The values in the table come from SCAN calculations in VASP and give the densities of states near the Fermi level of 17 crystals that contain tungsten. The calculations start from crystal structures relaxed with LDA. The column for mean atomic mass comes from the formula alone and not from the calculations.

| crystal | structure | mean atomic mass (u) | DOS within 0.2 eV of the Fermi level (states/eV per atom) |
|---|---|---|---|
| Hf2W2N5 | C2/m | 88.3 | 0.20 |
| AlWN2 | Pmm2 | 59.7 | 0.22 |
| NbWO4 | I-4m2 | 56.8 | 0.22 |
| Ta3WN4 | P-3m1 | 97.8 | 0.22 |
| HfWSi4 | F222 | 79.1 | 0.25 |
| ZrWSi4 | F222 | 64.6 | 0.26 |
| WO2 | rutile | 71.9 | 0.26 |
| TiWSi4 | F222 | 57.3 | 0.29 |
| WMo3N4 | P-3m1 | 66.0 | 0.32 |
| Ta2WN3 | P-6 | 98.0 | 0.34 |
| RuWN2 | Pmm2 | 78.2 | 0.45 |
| WN | WC type | 98.9 | 0.46 |
| VWSi4 | F222 | 57.9 | 0.47 |
| WMoN2 | Pmm2 | 77.0 | 0.49 |
| W2N | I4_1/amd | 127.2 | 0.55 |
| TiRu2WN2 | P4mm | 77.0 | 0.67 |
| K2WCl6 | Fm-3m | 52.7 | 0.96 |

We find no clear connection between the density of states near the Fermi level and the mean atomic mass of these crystals. The density of states near the Fermi level ranges from 0.20 states/eV per atom for Hf2W2N5 to 0.96 states/eV per atom for K2WCl6. The series TiWSi4 0.29 states/eV per atom, ZrWSi4 0.26 states/eV per atom, HfWSi4 0.25 states/eV per atom differs only in one element, taken from successive rows of one group, and the density of states near the Fermi level falls throughout.